I calculated the mean nearest-neighbour distance and maximum zone-centre phonon frequency without LO shift of 17 crystals of space group P-6m2 with PET-OMat-S, using UPET 0.3.1, and the values are collected below.

```
crystal,mean nearest-neighbour distance (Å),"max. phonon at Γ, no LO shift (cm⁻¹)"
Sc2GaBi3,3.00,221.67
MgGa2C2,2.04,767.96
Nb5C2N3,2.25,656.51
Y2MgS4,2.53,426.26
RbTiPBr2,2.69,294.27
Pb4Se3S,2.99,167.44
Cu7Rh,2.39,293.80
Ru2SiSn,2.59,364.64
InCu9Sn2,2.58,227.52
TaCoN2,2.17,612.41
Cr6AlSiC4,2.07,716.62
CoRhRu2,2.58,265.53
Be4CuAs3,2.40,439.59
V5W2N7,2.10,638.25
ZrCo6PtGe5,2.47,346.20
Ag2SiPbO4,2.05,1057.24
NbMo3N4,2.18,620.95
```

As a tendency, the crystals whose maximum zone-centre phonon frequency without LO shift is higher have a smaller mean nearest-neighbour distance. This does not hold for Y2MgS4 and Cu7Rh. With 426.26 cm⁻¹ against 293.80 cm⁻¹, Y2MgS4 has the higher maximum zone-centre phonon frequency without LO shift, yet its mean nearest-neighbour distance is larger: 2.53 Å against 2.39 Å. The maximum zone-centre phonon frequency without LO shift ranges from 167.44 cm⁻¹ for Pb4Se3S to 1057.24 cm⁻¹ for Ag2SiPbO4.